## Computed values of mean nearest-neighbour distance and density of states near the Fermi level for crystals with the cubic Laves structure

This table holds calculated mean nearest-neighbour distance and density of states near the Fermi level for 19 crystals with the cubic Laves structure. I ran the calculations in VASP at the r2SCAN level.

| crystal | mean nearest-neighbour distance (Å) | DOS within 0.2 eV of the Fermi level (states/eV per atom) |
|---|---|---|
| Ca2La | 3.8146 | 2.46 |
| Ru2Mo | 2.6449 | 1.32 |
| ZrZn2 | 2.7462 | 1.24 |
| ThFe2 | 2.7934 | 1.15 |
| HfZn2 | 2.7212 | 1.08 |
| CaRh2 | 2.8087 | 1.02 |
| SrIr2 | 2.8826 | 0.96 |
| ScCd2 | 3.0138 | 0.96 |
| HfHg2 | 2.9936 | 0.96 |
| ThIr2 | 2.8734 | 0.91 |
| CaNi2 | 2.6630 | 0.86 |
| CaPt2 | 2.8640 | 0.65 |
| LuAl2 | 2.8812 | 0.56 |
| LaNi2 | 2.7322 | 0.55 |
| TiMo2 | 2.7649 | 0.53 |
| BaAl2 | 3.1776 | 0.52 |
| CaPd2 | 2.8716 | 0.50 |
| BeCu2 | 2.4564 | 0.45 |
| CaGa2 | 2.9455 | 0.43 |

There is no clear tendency linking the density of states near the Fermi level with the mean nearest-neighbour distance among these crystals. The mean nearest-neighbour distance of Ca2La, 3.8146 Å, is the largest in the table, and that of BeCu2, 2.4564 Å, is the smallest. The mean nearest-neighbour distance shows no steady trend as the changing element moves down its group (CaNi2 2.6630 Å, CaPd2 2.8716 Å, CaPt2 2.8640 Å).